Results for films with (010) faces that contain silicon: density of states near the Fermi level and work function

The table below lists the density of states near the Fermi level and work function of 12 films with (010) faces that contain silicon. All values were calculated with LDA in SIESTA 5.4.2. Before these calculations, the structures had been relaxed with a different method, PBEsol.

```
crystal	crystal structure	film	DOS within 0.2 eV of the Fermi level (states/eV per atom)	work function (eV)
Ba2SrSi6(010)	C2/m	8.0 Å	0.32	3.2
ScVSi2(010)	Pmc2_1	15.1 Å	0.66	3.4
ZrTiSi2(010)	Pmc2_1	15.4 Å	0.63	3.7
ZrTiSi4(010)	Amm2	7.2 Å	0.62	4.3
CoNiSiGe(010)	Pmc2_1	5.8 Å	0.51	4.3
TiCoSi(010)	Pnma	5.5 Å	0.77	4.4
TiPdSi2(010)	P2_1/m	3.5 Å	0.83	4.6
TiIrSi(010)	Pnma	3.8 Å	0.89	4.6
TiSi2(010)	Fddd	10.2 Å	0.57	4.6
Ni2Pd3PtSi3(010)	Amm2	5.3 Å	0.34	4.8
NiPtSi2(010)	Pmc2_1	17.4 Å	0.42	4.8
PtIrSi2(010)	P2_1/m	3.5 Å	0.47	4.8
```

The highest density of states near the Fermi level in the table belongs to TiIrSi(010) (0.89 states/eV per atom), and the lowest to Ba2SrSi6(010) (0.32 states/eV per atom). The values in the table do not show any clear tendency linking the density of states near the Fermi level with the work function. Taken together, the 6 crystals in the table that contain titanium have a mean density of states near the Fermi level of 0.72 states/eV per atom. For the other crystals, the mean is 0.45 states/eV per atom.